For 16 crystals with the bcc structure, the density of states near the Fermi level and lattice parameter a were calculated with SCAN using GPAW, and the results are collected in the table below.

```
crystal  DOS within 0.2 eV of the Fermi level (states/eV per atom)  a (Å)
Ni                                                           0.992  2.759
Fe                                                           0.899  2.848
V                                                            1.692  2.983
Pd                                                           1.206  3.106
Mo                                                           0.558  3.146
W                                                            0.403  3.147
Ti                                                           2.207  3.242
Ta                                                           1.290  3.278
Nb                                                           1.474  3.290
Zr                                                           1.676  3.567
Sb                                                           0.583  3.740
Tl                                                           0.452  3.887
Bi                                                           0.621  3.926
La                                                           2.714  4.239
Ca                                                           1.507  4.411
Ba                                                           1.221  5.059
```

In terms of lattice parameter a, Ba (5.059 Å) and Ni (2.759 Å) mark the two ends of the range. In this table the lattice parameter a and the density of states near the Fermi level vary without any obvious connection to one another.